The table below lists the maximum atomic spin moment, formation energy and lattice parameter a of 14 crystals of space group Pm-3m that contain carbon, calculated with PBEsol in VASP 6.6.1.

\begin{tabular}{lrrr}
\hline
crystal & max. spin moment of an atom (μB) & formation energy (eV/atom) & a (Å) \\
\hline
ZnCo3C & 0.37 & -0.07 & 3.6858 \\
Fe3NiC & 1.77 & 0.09 & 3.7011 \\
TiCo3C & 0.20 & -0.24 & 3.7125 \\
AlFe3C & 1.03 & -0.24 & 3.7126 \\
Fe4C & 3.02 & 0.09 & 3.7182 \\
GaFe3C & 1.09 & -0.14 & 3.7191 \\
ZnFe3C & 1.43 & -0.04 & 3.7268 \\
MgCo3C & 0.37 & -0.12 & 3.7286 \\
Mn3GaC & 1.34 & -0.19 & 3.7623 \\
HfCo3C & 0.25 & -0.32 & 3.7833 \\
Mn3ZnC & 1.96 & -0.05 & 3.7913 \\
InFe3C & 1.15 & -0.02 & 3.8141 \\
Mn3SnC & 1.05 & -0.12 & 3.8420 \\
Cr4C3N & 1.47 & -0.07 & 4.0488 \\
\hline
\end{tabular}

At the top of the range for maximum atomic spin moment was Fe4C with 3.02 μB. At the bottom was TiCo3C with 0.20 μB. Crystals with a larger maximum atomic spin moment mostly had a higher formation energy as well, though not in every case. Comparing Mn3GaC with ZnCo3C gave an exception. Mn3GaC had a larger maximum atomic spin moment, 1.34 μB against 0.37 μB, and still a formation energy that was lower, -0.19 eV/atom against -0.07 eV/atom. Cr4C3N and InFe3C also went against the trend: Cr4C3N had the larger maximum atomic spin moment (1.47 μB against 1.15 μB), yet its formation energy was lower than that of InFe3C (-0.07 eV/atom against -0.02 eV/atom). Along AlFe3C 1.03 μB, GaFe3C 1.09 μB, InFe3C 1.15 μB, with one element stepping down its group, each step raised the maximum atomic spin moment. The 4 crystals that contain cobalt had a mean maximum atomic spin moment of 0.30 μB, the others one of 1.53 μB.